Calculated values of electronic permittivity and minimum direct gap for 9 crystals of two elements follow. Method: PBE+D3(BJ), program: VASP 6.6.1. Structures were relaxed beforehand with PBEsol. The mean atomic mass is not a calculated result. It follows from the formula.

```
crystal             mean atomic mass (u)  electronic relative permittivity  minimum direct gap (eV)
ZnTe (zinc blende)                    96                             8.864                    1.336
SiC (P3m1)                            20                             7.039                    2.910
SiC (zinc blende)                     20                             6.959                    4.543
Si3N4 (Fd-3m)                         20                             5.242                    3.436
Si3N4 (I-43d)                         20                             4.664                    4.263
Si3N4 (P6_3/m)                        20                             4.249                    4.511
CsI (rock salt)                      130                             2.845                    4.043
CaF2 (fluorite)                       26                             2.286                    7.676
CaF2 (Pmc2_1)                         26                             2.273                    6.824
```

Of all entries, CaF2 (fluorite) reaches the largest minimum direct gap (7.676 eV), while ZnTe has the smallest (1.336 eV). As a rule, the entries with higher electronic permittivities show smaller minimum direct gaps. Compare SiC (zinc blende) with CsI: electronic permittivity 6.959 and 2.845, minimum direct gap 4.543 eV and 4.043 eV. Here the higher electronic permittivity comes with the larger minimum direct gap.